# Calculated longitudinal speed of sound, minimum optical phonon frequency, volume per atom and Poisson's ratio for crystals that contain zinc

PET-OMat-S calculations in UPET 0.3.1 gave the longitudinal speed of sound, minimum optical phonon frequency, volume per atom and Poisson's ratio listed here for 9 crystals that contain zinc.

| crystal | structure | longitudinal speed of sound (km/s) | min. optical phonon at Γ (cm⁻¹) | volume per atom (Å³) | Poisson's ratio |
|---|---|---|---|---|---|
| Zn3CdHgTe5 | Cm | 3.3 | 26.65 | 32.184 | 0.297 |
| SrTiZnNi2 | Amm2 | 3.7 | 70.96 | 18.844 | 0.327 |
| Zn3Ga2Ag3 | Pmm2 | 3.5 | 42.25 | 16.632 | 0.369 |
| Sc4MnZnSe8 | F-43m | 4.5 | 65.34 | 24.536 | 0.332 |
| ZnFe2Se4 | spinel | 4.1 | -29.71 | 19.154 | 0.309 |
| Zn2Cd4Se3S3 | P3m1 | 3.9 | 24.79 | 25.919 | 0.338 |
| Nd2Zn3Tl3 | Pmmm | 2.9 | 32.96 | 24.576 | 0.310 |
| MgZnCd2O4 | Amm2 | 5.2 | 60.18 | 14.513 | 0.364 |
| HfZn3 | Fm-3m | 3.6 | 117.26 | 16.310 | 0.400 |

In Poisson's ratio, the table spanned 0.297 (Zn3CdHgTe5) to 0.400 (HfZn3). In most pairs of crystals, the one with the higher Poisson's ratio had the smaller volume per atom. Against this tendency, Zn2Cd4Se3S3 had a higher Poisson's ratio than ZnFe2Se4 (0.338 and 0.309) but a larger volume per atom (25.919 Å³ and 19.154 Å³).

Imaginary phonon frequencies were listed in the table as negative numbers. Any such entry meant that the structure was not stable as it stood. It remains open from these calculations whether all the crystals can be made. Several are only hypothetical.